A table of sheets that contain titanium with their density of states near the Fermi level, mean nearest-neighbour distance and work function

The table lists 6 sheets that contain titanium with their density of states near the Fermi level, mean nearest-neighbour distance and work function, calculated with rev-vdW-DF2 in Quantum ESPRESSO.

<table>
<tr><th>crystal</th><th>form</th><th>DOS within 0.2 eV of the Fermi level (states/eV per atom)</th><th>mean nearest-neighbour distance (Å)</th><th>work function (eV)</th></tr>
<tr><td>TiTe2</td><td>2 layers</td><td>0.467</td><td>2.768</td><td>5.06</td></tr>
<tr><td>TiPbTe3</td><td>single layer</td><td>0.551</td><td>2.877</td><td>5.13</td></tr>
<tr><td>Ti2PTe2</td><td>3 layers</td><td>0.467</td><td>2.598</td><td>5.14</td></tr>
<tr><td>TiMoTe4</td><td>single layer</td><td>0.662</td><td>2.752</td><td>5.24</td></tr>
<tr><td>Zr2TiWSe8</td><td>2 layers</td><td>0.539</td><td>2.590</td><td>5.29</td></tr>
<tr><td>TiSe2</td><td>single layer</td><td>0.281</td><td>2.554</td><td>5.51</td></tr>
</table>

Comparing any two crystals, the one with the larger work function usually has the smaller mean nearest-neighbour distance. For TiPbTe3 and TiTe2, the work function is 5.13 eV and 5.06 eV, and the mean nearest-neighbour distance is 2.877 Å and 2.768 Å. Here the crystal with the larger work function has the larger mean nearest-neighbour distance, against the tendency. The mean nearest-neighbour distance ranges from 2.554 Å for TiSe2 to 2.877 Å for TiPbTe3.